## Computed distance to the site's neighbours and change in volume per atom for point defects in crystals that contain nitrogen

For 11 point defects in crystals that contain nitrogen, the distance to the site's neighbours and change in volume per atom given in the table were obtained from PBEsol calculations performed with VASP 6.6.1.

```
crystal     crystal structure                                           defect  mean distance to neighbours (Å)  change in volume (%)
Ca2AuN                   Cmcm                                         12.5% Bi                             3.30                 2.018
Al2CuSiN4               P-6m2                       Ag-doped, cell of 32 atoms                             2.00                 2.156
B4PN3                    Pmm2                       Te-doped, cell of 32 atoms                             2.08                 3.939
ZrTi3N4                 Pm-3m                       Mo-doped, cell of 32 atoms                             2.13                −1.554
YSc2In2N5                 R3m                                         16.7% Ti                             2.16                −0.913
TaNb2CN2                 Imm2  10% Hf, +1.5% biaxial strain in the (001) plane                             2.23                 0.160
Sc2Al3GaN6               Amm2                                          8.33% C                             2.13                 1.102
Nb4N3                  I4/mmm                                          16.7% O                             2.23                 0.264
AlGa6InN8               P-42m                                          12.5% C                             2.02                 1.182
Zr2Hf3N5                 R-3m                                           20% Cl                             2.83                11.563
WN                   P6_3/mmc                                         6.25% Bi                             2.39                 3.446
```

In this set of crystals, knowing the distance to the site's neighbours gives little indication of the change in volume per atom. Among the crystals in the table, Ca2AuN with 12.5% Bi has the largest distance to the site's neighbours (3.30 Å), whereas Ag-doped Al2CuSiN4 has the smallest (2.00 Å).